The table below lists the effective hole mass, shear modulus and density of 12 crystals of space group P-3m1, calculated with PBEsol in VASP 6.6.1. The column for mean atomic mass came from the formula alone, not from the calculations.

```
crystal      mean atomic mass (u)  hole mass (mₑ)  shear modulus (GPa)  density (g/cm³)
Mg3AsP                      35.76             0.2                27.65            2.955
Sc2GaInO6                   37.04             0.7                44.17            5.049
BaMgAg2P2O8                 40.52             1.6                34.97            5.447
LuScO3                      53.58             0.8                43.39            7.719
CaCd2P2                     65.37             0.2                37.96            5.002
Ba3ZrPb2O9                  70.77             1.1                76.64            7.652
BaCa2Sb2                    92.20             0.5                17.43            4.069
LiSbTe2                     95.97             0.3                21.27            5.807
KTlBr2                     100.82             1.0                 6.97            4.731
Cs2NaI3                    111.58             1.1                 4.92            3.931
CsRbI2                     118.04             1.1                 4.36            3.761
KTlI2                      124.32             1.1                 5.65            4.884
```

There was a general trend in the table for the shear modulus to be lower when the mean atomic mass was higher. The trend did not hold for Ba3ZrPb2O9 and Mg3AsP: Ba3ZrPb2O9 had the higher mean atomic mass (70.77 u, against 35.76 u for Mg3AsP), but its shear modulus, 76.64 GPa, was higher than that of Mg3AsP, 27.65 GPa.